In the following table you will find 17 point defects in crystals that contain oxygen together with their gap between filled and empty levels and distance to the site's neighbours. All of these numbers were calculated with PBE in the unnamed code.

| crystal | crystal structure | defect | gap between filled and empty levels (eV) | mean distance to neighbours (Å) |
|---|---|---|---|---|
| SrWO4 | I4_1/amd | 12.5% V | 0.181 | 1.72 |
| TiO2 | C2/m | 6.25% N | 0.616 | 1.88 |
| Ga3InO6 | Cm | N-doped, cell of 30 atoms | 1.342 | 1.98 |
| NaLiNbSbO6 | R3 | Ti-doped, cell of 40 atoms | 0.000 | 1.99 |
| MgZn2O3 | Cmc2_1 | 8.33% N | 0.000 | 2.00 |
| Si2GeO6 | C2 | In-doped, cell of 36 atoms | 0.041 | 2.03 |
| AlGaO3 | R-3 | 12.5% Zn | 0.000 | 2.07 |
| AlGaIn2O6 | R3 | Sn-doped, cell of 40 atoms | 0.000 | 2.10 |
| Ba2SrZr2SnO9 | Cmmm | N-doped, cell of 30 atoms | 0.494 | 2.13 |
| Lu2TaNbO8 | P2 | F-doped, cell of 24 atoms | 0.046 | 2.17 |
| SrTiO3 | R3m | Bi-doped, cell of 35 atoms | 0.229 | 2.18 |
| InGaZnO4 | R3m | Cd-doped, cell of 49 atoms | 1.030 | 2.20 |
| HfSiN2O | P2_1 | Bi-doped, cell of 30 atoms | 0.195 | 2.20 |
| MnAl2O4 | spinel | Bi-doped, cell of 56 atoms | 0.000 | 2.21 |
| ScPO4 | I-4 | Pb-doped, cell of 24 atoms | 0.361 | 2.27 |
| Ag4SO | P-43m | F-doped, cell of 24 atoms | 0.000 | 2.28 |
| HfO2 | P2_1/c | 12.5% Y | 0.000 | 2.29 |

N-doped Ga3InO6 and Ti-doped NaLiNbSbO6 have nearly the same distance to the site's neighbours, 1.98 Å and 1.99 Å, but clearly different gaps between filled and empty levels: 1.342 eV and 0.000 eV. There is no clear tendency linking the distances to the site's neighbours and the gaps between filled and empty levels of these crystals. The mean gap between filled and empty levels is 0.791 eV for the 3 crystals that contain indium and 0.154 eV for all other crystals here.